# Density, mean nearest-neighbour distance and formation energy of crystals that contain indium

This table holds calculated density, mean nearest-neighbour distance and formation energy for 18 crystals that contain indium. The method was PBE, run in the unnamed code. One column is different: the mean atomic mass is taken from the formula, not from the calculations.

| crystal | structure | density (g/cm³) | mean atomic mass (u) | mean nearest-neighbour distance (Å) | formation energy (eV/atom) |
|---|---|---|---|---|---|
| AlInP2 | P3m1 | 3.6 | 50.94 | 2.43 | -0.404 |
| La2Ga5In5Co | I-4m2 | 6.8 | 96.88 | 2.78 | -0.269 |
| YAlInN3 | Cm | 5.2 | 45.45 | 2.03 | -0.847 |
| Li2In2Ag | R3m | 5.9 | 70.28 | 2.86 | -0.248 |
| Cs2InCuI6 | Fm-3m | 4.9 | 120.56 | 3.14 | -0.940 |
| GaIn4Sb5 | R3m | 5.4 | 113.78 | 2.82 | -0.117 |
| Zn2InAgSe4 | Cm | 5.3 | 83.67 | 2.52 | -0.533 |
| In2CoAu6Pd | P3m1 | 13.1 | 157.68 | 2.71 | 0.042 |
| Y2Sc3AlIn2N8 | Pmm2 | 5.7 | 42.58 | 2.26 | -1.090 |
| Hf6In5 | P6_3/mmc | 10.9 | 149.55 | 3.01 | -0.118 |
| In3CuAu2PdSn | Pmm2 | 10.4 | 128.38 | 2.80 | -0.212 |
| GaIn2SbAs2 | P-3m1 | 6.6 | 95.16 | 2.83 | -0.005 |
| MnGaInO4 | R3m | 5.8 | 43.35 | 2.03 | -1.575 |
| Y3InN4 | R-3m | 6.4 | 54.70 | 2.42 | -1.194 |
| AlGa2In3P6 | Cm | 4.1 | 58.06 | 2.43 | -0.342 |
| KNaIn7 | P3m1 | 5.3 | 96.20 | 3.19 | -0.085 |
| InFeCo4NiSb | R3m | 9.2 | 73.36 | 2.54 | 0.074 |
| InHO2 | Pmn2_1 | 5.9 | 36.96 | 1.45 | -1.369 |

The highest formation energy belongs to InFeCo4NiSb, with 0.074 eV/atom. The lowest formation energy belongs to MnGaInO4, with -1.575 eV/atom. Here formation energy and mean atomic mass mostly rise together. A higher formation energy usually comes with a higher mean atomic mass. Li2In2Ag and Cs2InCuI6 break the pattern. With -0.248 eV/atom against -0.940 eV/atom, Li2In2Ag has the higher formation energy. Its mean atomic mass of 70.28 u is lower than the 120.56 u of Cs2InCuI6. Take the averages. The 3 crystals that contain yttrium come to -1.044 eV/atom in formation energy, and the rest to -0.407 eV/atom.